Results for carbon-doped crystals: distance to the site's neighbours and substitution energy

Calculated with MACE-MPA-0+D3(BJ) in MACE, the distance to the site's neighbours and substitution energy of 8 carbon-doped crystals are collected in the table below.

| crystal | crystal structure | defect | mean distance to neighbours (Å) | substitution energy (eV) |
|---|---|---|---|---|
| Si2N2O | Cmc2_1 | C-doped, cell of 30 atoms | 1.7672 | 2.97 |
| ZrSiO4 | I4_1/amd | C-doped, cell of 36 atoms | 1.7801 | 7.90 |
| Si3Ge3N8 | Pm | C-doped, cell of 28 atoms | 1.8068 | 2.72 |
| Ge3N4 | P6_3/m | C-doped, cell of 28 atoms | 1.8616 | 2.50 |
| AlN | wurtzite | C-doped, cell of 48 atoms | 1.9012 | 3.74 |
| GaAlN2 | Cm | C-doped, cell of 36 atoms | 1.9271 | 3.36 |
| CuSbS2 | Pnma | C-doped, cell of 32 atoms | 2.0132 | 3.62 |
| Y2ScInN4 | I-4m2 | C-doped, cell of 32 atoms | 2.3777 | 3.43 |

The largest distance to the site's neighbours in the table belongs to C-doped Y2ScInN4 (2.3777 Å), the smallest to C-doped Si2N2O (1.7672 Å). Across the table, knowing the substitution energy of a crystal says little about its distance to the site's neighbours. Of the crystals in the table, 3 contain silicon. Their mean distance to the site's neighbours is 1.7847 Å, while the remaining ones average 2.0162 Å.

Neutral defects are assumed throughout, and the energies are for exchange of atoms with the pure elements.